The calculated minimum direct gaps of a set of crystals that contain tellurium

Using PBEsol in GPAW with local orbitals, we calculated the minimum direct gaps of 11 crystals that contain tellurium, and the results are collected in the table below. The structures used here come from an earlier relaxation with r2SCAN, a different method from the one used for the values. Mean atomic masses come straight from the formulae rather than from the calculations.

```
crystal              minimum direct gap (eV)  mean atomic mass (u)
GaCuTe2 (I-42d)                         0.25                  97.1
Sc2GeTe4 (I-4m2)                        0.27                  96.1
GeAs2Te2S2 (Cm)                         0.35                  77.4
MgZn2TeSe2 (P3m1)                       0.39                  73.4
Pb2TeSe (Cm)                            0.66                 155.2
GeTe (R3m)                              0.76                 100.1
WTeO6 (Cmmm)                            0.92                  50.9
Mg2Cd2Te2SeS (Pmm2)                     1.02                  80.0
Mg2Cd2Te3Se (Cm)                        1.11                  91.9
RbInTe2 (I4/mcm)                        1.31                 113.9
Ga2TeS2 (I4_1md)                        2.15                  66.2
```

Ga2TeS2 has the largest minimum direct gap in the table, 2.15 eV, and GaCuTe2 the smallest minimum direct gap, 0.25 eV. As far as this table goes, the minimum direct gap and the mean atomic mass seem to be unrelated.